This table covers 14 crystals of space group Pm-3n. The columns give density and volume per atom, calculated with LDA using VASP 6.6.1. The mean atomic mass is not a result of the calculations. It follows from the formula.

| crystal | mean atomic mass (u) | density (g/cm³) | volume per atom (Å³) |
|---|---|---|---|
| MgO | 20.15 | 2.4 | 13.9 |
| Na | 22.99 | 1.1 | 33.5 |
| Mg | 24.30 | 1.8 | 21.9 |
| Fe | 55.84 | 9.3 | 10.0 |
| LaPd3S4 | 73.30 | 6.7 | 18.2 |
| As | 74.92 | 6.7 | 18.5 |
| Ti3Pt | 84.67 | 9.4 | 15.0 |
| Nb3Sb | 100.12 | 9.4 | 17.6 |
| Hf | 178.49 | 14.4 | 20.6 |
| Ta | 180.95 | 16.9 | 17.7 |
| W | 183.84 | 19.4 | 15.8 |
| Ta3Au | 184.95 | 18.1 | 17.0 |
| Os | 190.23 | 22.2 | 14.2 |
| Pb | 207.20 | 11.5 | 30.0 |

The highest density belongs to Os. The lowest belongs to Na. Crystals with a higher density mostly have a higher mean atomic mass as well. The tendency does not hold for W and Pb. W has a higher density (19.4 g/cm³ vs. 11.5 g/cm³). Its mean atomic mass is nonetheless lower (183.84 u vs. 207.20 u). Density equals mean atomic mass divided by volume per atom. For Pb the volume per atom is 30.0 Å³. For W it is 15.8 Å³. This difference makes Pb less dense than W, even with its heavier atoms. Measured volumes are usually slightly larger than those from LDA. This makes the calculated densities slightly too high.